Table of band gaps: crystals of space group P1

Using VASP at the HSE06 level, I obtained the band gaps of 9 crystals of space group P1, as listed below. The geometries come from a prior relaxation with PBE. I obtained the mean atomic mass from the formula of each crystal, not from the calculations.

| crystal | mean atomic mass (u) | band gap (eV) |
|---|---|---|
| Ba2Se3S | 90.61 | 1.58 |
| Ba2SeS3 | 74.97 | 2.12 |
| Al2GaIn3P6 | 54.50 | 2.16 |
| Li3TaTe4O12 | 45.21 | 4.23 |
| Li3VTe4O12 | 38.71 | 3.00 |
| ScInSiGeO7 | 33.86 | 4.89 |
| ZrTi3O8 | 30.23 | 3.81 |
| SiGeN2O | 28.95 | 5.09 |
| Mg4SiGe3N8 | 28.45 | 4.31 |

I find the largest band gap for SiGeN2O (5.09 eV) and the smallest for Ba2Se3S (1.58 eV). Crystals with a higher mean atomic mass mostly have a smaller band gap. One counterexample is Li3TaTe4O12 compared with Li3VTe4O12. Its mean atomic mass is higher (45.21 u versus 38.71 u), while its band gap is larger (4.23 eV versus 3.00 eV).